Calculations with HSE06, run in VASP 6.6.1, gave the band gaps of 15 crystals of space group P3m1, which are listed in the table. The geometries came from an earlier relaxation with PBE+D3(BJ). The mean atomic mass was taken from the chemical formula and was not calculated.

```
crystal     band gap (eV)  mean atomic mass (u)
TiMoSeS3             0.00                    53
CuI                  2.85                    95
TiW3Se2S6            0.00                    79
Sn3TeSeS4            0.00                    77
Sn5Se9S              1.03                    89
Ti2Pt2Se7S           0.00                    89
Cd2AsI               0.53                   107
CdI2                 3.18                   122
Sn2SeS3              1.30                    69
K2Al2Se3S            0.66                    50
CrWSe2S2             0.53                    76
In4Te2SeS            0.90                   103
Pt2TeSe2S            0.00                   118
SnTeS                0.00                    93
Ge3SnSeS7            0.72                    53
```

The 12 crystals that contain sulfur had a mean band gap of 0.43 eV, against 2.19 eV for the remaining crystals. The values did not reveal any clear link between the mean atomic mass and the band gap.